The longitudinal speed of sound, volume per atom, formation energy and Debye temperature of 10 crystals that contain copper are shown below. They were computed with SevenNet 0.13.0 at the SevenNet-0 level.

\begin{tabular}{lrrrr}
\hline
crystal & longitudinal speed of sound (km/s) & volume per atom (Å³) & formation energy (eV/atom) & elastic Debye temperature (K) \\
\hline
Na2CuSi2O6 (P2\_1/c) & 4.769 & 13.5 & -2.156 & 366.90 \\
InCuSeS (P-4) & 3.823 & 23.5 & -0.466 & 209.83 \\
Zn2AlCuTe4 (Ama2) & 3.607 & 28.8 & -0.428 & 191.67 \\
Cu5PdSn2 (Pm) & 3.956 & 14.8 & -0.115 & 201.42 \\
NiCu2Sn (P2\_1/m) & 4.104 & 13.8 & -0.083 & 209.83 \\
InCu2BTe4 (I-4) & 3.393 & 26.4 & -0.074 & 165.41 \\
NiCu5Sn2 (Pmm2) & 4.096 & 14.1 & -0.035 & 222.21 \\
CuIr (P-3m1) & 4.383 & 13.5 & 0.075 & 273.84 \\
CoCu (C2) & 5.043 & 11.4 & 0.144 & 342.50 \\
Co3Cu5 (P2/m) & 5.028 & 11.5 & 0.149 & 339.09 \\
\hline
\end{tabular}

The lowest longitudinal speed of sound is found for InCu2BTe4, with 3.393 km/s. The highest is found for CoCu, with 5.043 km/s. The longitudinal speed of sound and the volume per atom tend to move in opposite directions. A higher longitudinal speed of sound usually goes with a smaller volume per atom. Zn2AlCuTe4 goes against this tendency when set beside InCu2BTe4. Its longitudinal speed of sound is higher (3.607 km/s against 3.393 km/s). Its volume per atom is larger (28.8 Å³ against 26.4 Å³).